Table: Young's modulus and volume per atom of crystals that contain oxygen

For 8 crystals that contain oxygen, the Young's modulus and volume per atom were calculated with revPBE+D3(BJ) using CP2K. The results are tabulated below.

```
crystal   structure  Young's modulus (GPa)  volume per atom (Å³)
AgIO4         I-42m                     20                 16.64
Ba2CaPbO     P4/mmm                     68                 30.20
BaCa2PbO     P4/mmm                     81                 26.62
ZnO        wurtzite                    100                 12.18
MgCdO2       P4/mmm                    188                 11.80
MgO       rock salt                    316                  9.42
SiO2       I4_1/amd                    388                  8.58
SiO2         rutile                    539                  7.82
```

In most cases, a crystal with a higher Young's modulus showed a smaller volume per atom. Ba2CaPbO and AgIO4 were one exception. Although Ba2CaPbO had the higher Young's modulus (68 GPa, against 20 GPa for AgIO4), its volume per atom of 30.20 Å³ was larger than the 16.64 Å³ of AgIO4. Ba2CaPbO came out with the largest volume per atom (30.20 Å³), while SiO2 (rutile) had the smallest volume per atom (7.82 Å³).